The table below holds the phonon-limited resistivity at 300 K and transverse speed of sound for 15 crystals that contain cobalt. All values are computed with PBEsol in the unnamed plane-wave code.

| crystal | structure | resistivity from phonons at 300 K (μΩ cm) | transverse speed of sound (km/s) |
|---|---|---|---|
| CoSn | P6/mmm | 10 | 2.99 |
| TaCo2Ru | P4/mmm | 16 | 3.27 |
| NbCo6Mo | P-6m2 | 15 | 3.78 |
| NbCo2Mo | Cmmm | 14 | 2.90 |
| CoPtSiGe | Pmn2_1 | 27 | 2.87 |
| Ta2Co | I4/mcm | 40 | 2.34 |
| TaCo3 | Cu3Au type | 12 | 3.43 |
| CoNiW2 | Pmmm | 12 | 2.91 |
| Al5Co | P2/m | 12 | 4.06 |
| Al2CoAg | Heusler | 14 | 2.62 |
| CoAuSn2 | P-3m1 | 11 | 2.11 |
| TiCo6W | P-6m2 | 13 | 3.63 |
| Ta2Al3Co | R-3m | 37 | 3.51 |
| Co2P | antifluorite | 5 | 3.96 |
| TiNbCo6 | P-6m2 | 18 | 3.68 |

I find the highest phonon-limited resistivity at 300 K for Ta2Co (40 μΩ cm) and the lowest phonon-limited resistivity at 300 K for Co2P (5 μΩ cm). Across this table, the transverse speed of sound shows no clear dependence on the phonon-limited resistivity at 300 K.